# Table of ionisation energy, band gap and electron affinity for films that contain rubidium

The ionisation energy, band gap and electron affinity in this table belong to 9 films that contain rubidium and result from calculations with HSE06@PBE in GPAW 26.7.0. You start from structures that were already relaxed with PBEsol.

| crystal | crystal structure | film | ionisation energy (eV) | band gap (eV) | electron affinity (eV) |
|---|---|---|---|---|---|
| RbCl(001) | rock salt | 6.5 Å | 7.047 | 6.0 | 1.0 |
| RbLiS(100) | P4/nmm | 8.7 Å | 4.419 | 3.1 | 1.3 |
| RbAuO(110) | I4/mmm | 7.0 Å | 4.358 | 2.9 | 1.5 |
| Rb3I2Br(110) | P4/mmm | 6.0 Å | 5.800 | 4.3 | 1.5 |
| CsRbCl2(10-10) | P-3m1 | 16.0 Å | 7.289 | 5.8 | 1.5 |
| RbGeCl3(100) | P2_1/m | 16.4 Å | 6.464 | 4.7 | 1.8 |
| RbAuO2(100) | Cmcm | 7.1 Å | 4.899 | 2.6 | 2.3 |
| Cs2RbKS6(010) | Cm | 11.4 Å | 5.144 | 2.5 | 2.6 |
| RbTlO(100) | P4/nmm | 7.6 Å | 4.138 | 1.4 | 2.8 |

You can see a tendency for the band gap to be larger where the ionisation energy is higher. Cs2RbKS6(010) and RbLiS(100) go against the tendency. The ionisation energy of Cs2RbKS6(010) is higher (5.144 eV, compared with 4.419 eV), and still its band gap is smaller: 2.5 eV compared with 3.1 eV.